### Calculated density and volume per atom of crystals of three elements

The table below lists the density and volume per atom of 19 crystals of three elements, as calculated with MACE-MPA-0 in MACE 0.3.16.

```
crystal	structure	density (g/cm³)	volume per atom (Å³)
Ta3CN2	Amm2	14.01	11.5
Co3Cu3Pt2	P-4m2	12.43	12.7
ZrNi4Sn	F-43m	8.98	13.7
Hf3N2O3	Cmc2_1	8.94	14.2
NiCuSn2	P-3m1	8.13	18.4
Al2CoAg	P4/mmm	6.64	13.8
InCoO3	P6_3/mmc	6.06	12.1
Nb2CrSi6	C222	5.41	13.9
Sr2MoO4	I4/mmm	5.38	14.8
Ba2SO	Pmma	4.97	27.0
GaInP2	Pmc2_1	4.31	23.7
Ga7InP8	P3m1	4.07	21.7
ZnGeP2	I-42d	4.03	20.6
ZrSO	P-4m2	4.02	19.2
KCuF3	cubic perovskite	3.87	13.7
V4AlS8	F-43m	3.55	17.5
HfTiO4	P-3m1	2.90	27.7
K4ZnAs2	R-3m	2.37	37.3
KNaS	Pnma	2.04	25.5
```

The table shows a broad inverse tendency: where the volume per atom is larger, the density is usually lower. One departure concerns NiCuSn2 and KCuF3. With a volume per atom of 18.4 Å³, NiCuSn2 exceeds KCuF3 (13.7 Å³), while its density, at 8.13 g/cm³, is higher than that of KCuF3, at 3.87 g/cm³. Although NiCuSn2 has the larger volume per atom, it is the denser of the two, because its atoms are heavier on average: 90 u against 32 u for KCuF3. Since density is the mean atomic mass divided by the volume per atom, this accounts for the difference entirely. A mean volume per atom of 25.5 Å³ is found for the 3 crystals that contain potassium, as against 17.7 Å³ for the rest of the table.